VASP 6.6.1 was used with PBEsol to calculate the ionisation energy, band gap and electron affinity of the 7 films with (100) faces tabulated below.

```
crystal,crystal structure,film,ionisation energy (eV),band gap (eV),electron affinity (eV)
BSbO4(100),I-4,7.2 Å,6.5,2.586,3.94
AlIn2Cu3O6(100),C2/m,14.1 Å,5.7,0.157,5.55
CdO(100),P4_2/mnm,12.2 Å,5.7,0.234,5.44
ZrSe2(100),P2_1/c,12.8 Å,5.5,0.312,5.21
Cd3Hg2Te5(100),I-4m2,4.6 Å,5.2,1.479,3.73
SiSn(100),Ama2,"8.4 Å, H-capped",4.6,0.991,3.62
KAg2SbTe4(100),I-42m,7.3 Å,4.2,0.383,3.81
```

BSbO4(100) has the largest band gap of all entries, at 2.586 eV. At the other end is AlIn2Cu3O6(100), with 0.157 eV. As a rule, though not without exception, a larger band gap is accompanied by a smaller electron affinity in this set. One counter-example is BSbO4(100), whose band gap of 2.586 eV is larger than the 0.991 eV of SiSn(100). Even so, its electron affinity is larger, at 3.94 eV compared with 3.62 eV.